The maximum shift of a host atom and defect formation energy reported here for 9 point defects in crystals that contain titanium are calculated values. They were obtained with the unnamed plane-wave code, using PBEsol.

```
crystal     crystal structure                                                             defect  max. shift of a host atom (Å)  defect formation energy (eV)
BaSrTi2O6                  Cm                         Ti vacancy (site 1 of 2), cell of 29 atoms                           0.18                          15.0
Ti2N                 I4_1/amd                                  Ti interstitial, cell of 31 atoms                           0.95                           6.2
Ti6Al5Ga                 C2/m  Al-on-Ti antisite (next to 6 Al, 2 Ga and 4 Ti), cell of 36 atoms                           0.07                           0.2
Ti3Al2Mo                P-3m1                                Ti-on-Mo antisite, cell of 54 atoms                           0.03                           0.8
Hf3Ti2Ga3            P6_3/mcm                                Ga-on-Hf antisite, cell of 32 atoms                           0.12                           0.8
BaTiO3                   P4mm                                       Ba vacancy, cell of 29 atoms                           0.10                           9.2
Ti2TaNbRu4             P4/mmm                                   B interstitial, cell of 33 atoms                           0.41                           0.7
TiAl2NiCu4               Pmmm  Ni-on-Al antisite (next to 2 Al, 8 Cu and 2 Ti), cell of 32 atoms                           0.12                          −0.1
LiTiO2                   R-3m                                        O vacancy, cell of 27 atoms                           0.11                           5.8
```

The maximum shift of a host atom ranges from 0.03 Å for the Ti-on-Mo antisite in Ti3Al2Mo to 0.95 Å for the Ti interstitial in Ti2N. The maximum shift of a host atom does not follow the defect formation energy in any clear way for these crystals.